Films that contain antimony: band gap and ionisation energy

What follows is a table of band gap and ionisation energy for 16 films that contain antimony, all of it calculated with PBE0@PBE in GPAW. Before these calculations, I had relaxed the crystal structures with PBE.

| crystal | crystal structure | film | band gap (eV) | ionisation energy (eV) |
|---|---|---|---|---|
| Ga5Sb3As2(110) | – | 11 Å, As at the surface | 1.5 | 5.3 |
| GaSb(110) | – | 11 Å, Sb at the surface | 1.6 | 5.1 |
| BiSb(11-20) | R3m | 6.7 Å | 1.1 | 5.0 |
| Al2GaSb3(11-20) | P3m1 | 8.8 Å | 1.9 | 5.4 |
| Al2InSb3(11-20) | P3m1 | 6.7 Å | 1.3 | 5.5 |
| InAlSb2(11-20) | R3m | 4.5 Å | 2.4 | 5.6 |
| Al4SbAs2P(11-20) | – | 8 Å, Sb at the surface | 2.2 | 5.9 |
| GaAlSb2(11-20) | R3m | 4.4 Å | 2.4 | 5.7 |
| Li3Sb(0001) | P6_3/mmc | 12.5 Å | 2.0 | 3.8 |
| Al5Ga5Sb4As6(11-20) | – | 10 Å, Sb at the surface | 1.6 | 5.3 |
| Ga3SbAsP(010) | Cm | 4.1 Å | 2.8 | 5.9 |
| Al6Ga4Sb5As5(100) | – | 8 Å, Sb at the surface | 1.8 | 5.3 |
| Al2SbAs(11-20) | R3m | 6.3 Å | 1.2 | 5.7 |
| Li3Zn2SbO6(010) | C2/m | 4.6 Å | 4.5 | 7.3 |
| NaSbO3(10-11) | R-3 | 9.0 Å | 4.3 | 8.0 |
| Al8SbAs4P2N(11-20) | – | 8 Å, N at the surface | 2.6 | 6.0 |

The highest ionisation energy in the table belongs to NaSbO3(10-11), at 8.0 eV, and the lowest to Li3Sb(0001), at 3.8 eV. The band gap and the ionisation energy largely move in step: the larger the one, the higher the other, as a rule. Li3Sb(0001) and Al2SbAs(11-20) break the pattern. With 2.0 eV, Li3Sb(0001) has the larger band gap (against 1.2 eV for Al2SbAs(11-20)), while its ionisation energy of 3.8 eV is lower than the 5.7 eV of Al2SbAs(11-20).